**Point defects in crystals that contain oxygen: computed defect formation energy, outward shift of the neighbours and gap between filled and empty levels**

For 18 point defects in crystals that contain oxygen, the defect formation energy, outward shift of the neighbours and gap between filled and empty levels were calculated with rev-vdW-DF2 using VASP 6.6.1, and the results are collected in the following table.

| crystal | crystal structure | defect | defect formation energy (eV) | mean outward shift of neighbours (Å) | gap between filled and empty levels (eV) |
|---|---|---|---|---|---|
| AlHO2 | Cmc2_1 | O vacancy (4-fold site), cell of 31 atoms | 7.256 | −0.030 | 3.368 |
| WMoO4 | P-6m2 | Mo vacancy, +2% biaxial strain in the (0001) plane, cell of 23 atoms | 5.998 | 0.123 | 0.000 |
| BiClO | P4/nmm | O vacancy, cell of 23 atoms | 4.071 | −0.029 | 1.605 |
| Sr2Pb2SO3 | Fmm2 | O vacancy (site 1 of 2), cell of 31 atoms | 3.647 | 0.087 | 0.075 |
| AlCoBi2O6 | Pmm2 | O vacancy (next to 1 Al), cell of 29 atoms | 3.627 | 0.864 | 0.000 |
| MgPb3O4 | P4mm | O vacancy (4-fold site), cell of 31 atoms | 3.626 | −0.067 | 0.532 |
| MnH2O2 | C2/m | O vacancy, cell of 29 atoms | 3.521 | −1.085 | 1.175 |
| MgPbO2 | P4mm | Pb vacancy (site 1 of 3), cell of 23 atoms | 3.499 | 0.577 | 0.000 |
| SnPbO2 | P4mm | Sn vacancy, cell of 31 atoms | 3.398 | 0.235 | 0.000 |
| ZnCdH4O4 | P2/m | O vacancy (3-fold site), cell of 29 atoms | 3.233 | −0.893 | 2.728 |
| CdH2O2 | P-3m1 | H vacancy, cell of 29 atoms | 2.752 | −0.009 | 0.000 |
| CrBrO | Pmmn | Br vacancy, cell of 23 atoms | 2.471 | 0.014 | 0.430 |
| Hg2SO4 | P2/c | Hg vacancy, cell of 27 atoms | 2.158 | −0.072 | 1.562 |
| PbO | P4/nmm | Pb vacancy, cell of 31 atoms | 1.661 | 0.213 | 0.000 |
| NiH2O2 | P-3m1 | H vacancy, +0.75% biaxial strain in the (0001) plane, cell of 44 atoms | 0.993 | 0.046 | 0.000 |
| GeSnO2 | P4/nmm | Ge-on-Sn antisite, cell of 32 atoms | 0.418 | −0.063 | 0.990 |
| MgSn3O4 | Pmm2 | Mg-on-Sn antisite (site 2 of 2), cell of 32 atoms | −1.980 | 0.015 | 0.984 |
| MgSnO2 | Pm | Mg-on-Sn antisite (site 1 of 3), cell of 24 atoms | −2.079 | 0.016 | 1.476 |

On the whole, a larger gap between filled and empty levels goes with a smaller outward shift of the neighbours in this table. Against this trend, the O vacancy in AlHO2 has a larger gap between filled and empty levels than the O vacancy in MnH2O2 (3.368 eV and 1.175 eV), but an outward shift of the neighbours that is larger, −0.030 Å as opposed to −1.085 Å. Taken on their own, the 5 crystals that contain lead give a mean gap between filled and empty levels of 0.121 eV, against 1.101 eV for the rest. Only neutral defects are treated. For their energies, atoms are exchanged with the pure elements.